## Films with (001) faces and their calculated mean nearest-neighbour distance, work function and density of states near the Fermi level

The table below lists the mean nearest-neighbour distance, work function and density of states near the Fermi level of 7 films with (001) faces, all calculated with PBEsol in Quantum ESPRESSO 7.5.

```
crystal    crystal structure                     film  mean nearest-neighbour distance (Å)  work function (eV)  DOS within 0.2 eV of the Fermi level (states/eV per atom)
Y(001)                   fcc                   12.4 Å                                 3.43                2.76                                                        2.0
La(001)                  fcc                   10.2 Å                                 3.55                2.80                                                        2.0
TaC(001)                   –  11 Å, Ta at the surface                                 2.17                3.70                                                        0.4
Al(001)                  fcc                   18.1 Å                                 2.81                4.21                                                        0.4
ScC(001)           rock salt                   13.9 Å                                 2.28                4.38                                                        0.8
IrO2(001)             rutile                    9.5 Å                                 1.92                5.01                                                        0.7
CuS2(001)               Pa-3                    5.7 Å                                 2.15                5.32                                                        0.8
```

Among the entries, La(001) has the largest mean nearest-neighbour distance at 3.55 Å, while IrO2(001) has the smallest, at 1.92 Å. The work function and the mean nearest-neighbour distance tend to move in opposite directions: where the work function is larger, the mean nearest-neighbour distance is mostly smaller. La(001) and Y(001) go against this: La(001) has the larger work function of the two (2.80 eV against 2.76 eV), yet its mean nearest-neighbour distance is larger (3.55 Å against 3.43 Å).